In the unnamed code, with PBE, the band gap, lattice parameter a and formation energy were calculated for 13 crystals of space group Pmm2 that contain sulfur, and the table reports the results. The column of mean atomic mass needs no calculation, since it follows from the formula. It remains open from calculations of this kind whether all these crystals can be made, since some exist only on paper.

\begin{tabular}{lrrrr}
\hline
crystal & band gap (eV) & a (Å) & formation energy (eV/atom) & mean atomic mass (u) \\
\hline
NaAsTeS & 0.00 & 3.9631 & -0.2813 & 64 \\
NaSbTeS & 0.00 & 4.2956 & -0.4316 & 76 \\
Pb4Te2SeS & 0.46 & 4.4612 & -0.4598 & 149 \\
NaBiTeS & 0.00 & 4.3628 & -0.4985 & 98 \\
NaInTeS & 0.00 & 4.2115 & -0.5225 & 74 \\
TiSnPb2S6 & 0.00 & 4.5825 & -0.6028 & 77 \\
ZnCd3Se2S2 & 0.78 & 4.1727 & -0.6566 & 78 \\
ZnCd3SeS3 & 1.02 & 4.1531 & -0.6755 & 72 \\
ZnCd3S4 & 1.17 & 4.0879 & -0.6888 & 66 \\
MgZn2S3 & 2.33 & 3.9059 & -1.0152 & 42 \\
Zr2HfGeS8 & 0.20 & 3.6083 & -1.1114 & 58 \\
Zr3HfS8 & 0.87 & 4.4105 & -1.3377 & 59 \\
Hf3TiS8 & 0.77 & 3.6010 & -1.4023 & 70 \\
\hline
\end{tabular}

Nearly equal in band gap, at 0.78 eV and 0.77 eV, ZnCd3Se2S2 and Hf3TiS8 still differ clearly in formation energy, at −0.6566 eV/atom and −1.4023 eV/atom. Taken over the whole table, a lower formation energy is mostly found together with a larger band gap. The tendency does not hold for ZnCd3S4 and Hf3TiS8. Of the two, ZnCd3S4 has the larger band gap (1.17 eV against 0.77 eV), while its formation energy is higher: −0.6888 eV/atom against −1.4023 eV/atom. On average, the band gap is 1.32 eV for the 4 crystals that contain zinc and 0.26 eV for the rest.